Computed band gaps of crystals of space group P31m that contain nitrogen

Here we turn to 7 crystals of space group P31m that contain nitrogen. Their band gaps, as listed in the table, come from calculations with HSE06@PBE performed in GPAW 26.7.0. The structures used here are those obtained from a preceding relaxation with PBE. As for the mean atomic mass, it follows from the formula alone and is not a product of the calculations.

<table>
<tr><th>crystal</th><th>mean atomic mass (u)</th><th>band gap (eV)</th></tr>
<tr><td>B6Sb5N</td><td>57.3</td><td>0.906</td></tr>
<tr><td>Al2In3BN6</td><td>41.1</td><td>1.838</td></tr>
<tr><td>B6As5N</td><td>37.8</td><td>1.616</td></tr>
<tr><td>Al5GaN6</td><td>24.1</td><td>4.948</td></tr>
<tr><td>B6P5N</td><td>19.5</td><td>1.653</td></tr>
<tr><td>Al5BN6</td><td>19.1</td><td>5.739</td></tr>
<tr><td>AlB5N6</td><td>13.8</td><td>6.532</td></tr>
</table>

- Crystals with a higher mean atomic mass tend to have a smaller band gap.
- Counter to this trend, the mean atomic mass of Al2In3BN6 (41.1 u) is higher than that of B6As5N (37.8 u), and yet the band gap of Al2In3BN6 (1.838 eV) is larger than that of B6As5N (1.616 eV).
- Replacing one element by the next member below it in the same group, as in B6P5N 1.653 eV, B6As5N 1.616 eV, B6Sb5N 0.906 eV, lowers the band gap at every step.